**Calculated density and volume per atom for crystals with the Heusler structure that contain cobalt**

The table lists the density and volume per atom of 14 crystals with the Heusler structure that contain cobalt, calculated with SevenNet-l3i5 in SevenNet 0.13.0. We obtain the mean atomic mass from the formula, not from the calculations.

| crystal | density (g/cm³) | mean atomic mass (u) | volume per atom (Å³) |
|---|---|---|---|
| FeCo2Si | 7.515 | 50.4 | 11.147 |
| Co2PdGe | 9.660 | 74.2 | 12.760 |
| MnGaCo2 | 8.613 | 60.6 | 11.690 |
| AlFeCo2 | 7.181 | 50.2 | 11.602 |
| TaAlCo2 | 10.245 | 81.4 | 13.201 |
| MnCo2Sb | 8.949 | 73.6 | 13.665 |
| BeCo2Si | 6.676 | 38.7 | 9.636 |
| TlFeCo2 | 11.352 | 94.5 | 13.826 |
| Fe2CoNi | 8.858 | 57.3 | 10.748 |
| Co2NiGe | 8.940 | 62.3 | 11.571 |
| VAlCo2 | 6.819 | 48.9 | 11.920 |
| TiMnCo2 | 7.325 | 55.2 | 12.505 |
| CrCo2Si | 7.348 | 49.5 | 11.183 |
| TiCo2Sn | 8.360 | 71.1 | 14.125 |

The volume per atom peaks at 14.125 Å³ for TiCo2Sn and bottoms out at 9.636 Å³ for BeCo2Si. The table shows a tendency for the volume per atom to increase with the mean atomic mass. Compare Fe2CoNi with VAlCo2: Fe2CoNi has the higher mean atomic mass (57.3 u versus 48.9 u) but the smaller volume per atom (10.748 Å³ versus 11.920 Å³). Averaged over the 3 crystals that contain silicon, the volume per atom is 10.655 Å³. The remaining crystals average 12.510 Å³.